Table of minimum direct gap and mean nearest-neighbour distance for crystals of space group P4mm

The values in this table are minimum direct gap and mean nearest-neighbour distance for 10 crystals of space group P4mm, calculated in VASP at the MS2 level. The average atomic mass is just a consequence of the composition, so it is not an output of the calculations.

```
crystal,minimum direct gap (eV),mean nearest-neighbour distance (Å),mean atomic mass (u)
PbTiO3,2.03,2.04,61
MgZrO3,2.95,2.01,33
MgHfO3,2.69,2.00,50
KNbO3,2.48,2.12,36
BaZr2PbO6,3.60,2.18,62
TiGeO3,2.94,1.92,34
HfPbO3,2.71,2.12,87
MgTiO3,3.53,1.89,24
BaTiO3,2.28,2.15,47
SnPbO3,2.76,2.13,75
```

- Looking at the mean nearest-neighbour distance, the range runs from 1.89 Å for MgTiO3 up to 2.18 Å for BaZr2PbO6.
- On the whole, the mean nearest-neighbour distance rises along with the mean atomic mass: where the mean atomic mass is higher, the mean nearest-neighbour distance is usually larger too.
- HfPbO3 and BaTiO3 are a case where the trend breaks. Although HfPbO3 has the higher mean atomic mass, at 87 u versus 47 u, its mean nearest-neighbour distance is smaller, at 2.12 Å versus 2.15 Å.
- Replacing one element by the next one down its group gives MgTiO3 1.89 Å, MgZrO3 2.01 Å, MgHfO3 2.00 Å, and the mean nearest-neighbour distance shows no steady trend.